For 18 crystals that contain fluorine, I calculated the birefringence, shear modulus and maximum zone-centre phonon frequency without LO shift with PBEsol in VASP 6.6.1, and the results are in the table below.

<table>
<tr><th>crystal</th><th>structure</th><th>birefringence, extraordinary less ordinary index</th><th>shear modulus (GPa)</th><th>max. phonon at Γ, no LO shift (cm⁻¹)</th></tr>
<tr><td>KSrCO3F</td><td>P-6m2</td><td>−0.122</td><td>22.75</td><td>1430.1</td></tr>
<tr><td>K2MgH2F2</td><td>I4/mmm</td><td>0.009</td><td>21.68</td><td>1055.7</td></tr>
<tr><td>K2HF</td><td>P4/mmm</td><td>−0.010</td><td>14.62</td><td>653.8</td></tr>
<tr><td>LiGaF4</td><td>P-43m</td><td>0.000</td><td>11.73</td><td>619.8</td></tr>
<tr><td>ZrNF</td><td>half-Heusler</td><td>0.000</td><td>72.17</td><td>521.5</td></tr>
<tr><td>NaScF4</td><td>R-3m</td><td>0.000</td><td>33.83</td><td>480.5</td></tr>
<tr><td>CsYF4</td><td>R-3m</td><td>0.019</td><td>24.93</td><td>455.9</td></tr>
<tr><td>ScF3</td><td>ReO3 type</td><td>0.000</td><td>42.60</td><td>455.9</td></tr>
<tr><td>ThCs2F6</td><td>P-62m</td><td>0.027</td><td>18.00</td><td>439.5</td></tr>
<tr><td>YF3</td><td>ReO3 type</td><td>0.000</td><td>30.15</td><td>426.3</td></tr>
<tr><td>SrCdF4</td><td>P4/nmm</td><td>−0.006</td><td>28.28</td><td>385.6</td></tr>
<tr><td>RbZnF3</td><td>cubic perovskite</td><td>0.000</td><td>38.16</td><td>378.0</td></tr>
<tr><td>CaPbF4</td><td>R-3m</td><td>−0.006</td><td>28.52</td><td>322.6</td></tr>
<tr><td>CaF2</td><td>fluorite</td><td>0.000</td><td>42.07</td><td>319.5</td></tr>
<tr><td>CsMgF3</td><td>cubic perovskite</td><td>0.000</td><td>41.32</td><td>310.0</td></tr>
<tr><td>BaClF</td><td>P4/nmm</td><td>−0.013</td><td>20.72</td><td>282.9</td></tr>
<tr><td>Cs3RbF4</td><td>Im-3m</td><td>0.000</td><td>11.87</td><td>146.5</td></tr>
<tr><td>RbSnF3</td><td>cubic perovskite</td><td>0.000</td><td>15.68</td><td>128.2</td></tr>
</table>

Between the maximum zone-centre phonon frequency without LO shift and the birefringence there is no clear connection in these results. Averaged over the 3 crystals that contain potassium, the maximum zone-centre phonon frequency without LO shift comes to 1046.5 cm⁻¹. For the rest it is 378.2 cm⁻¹.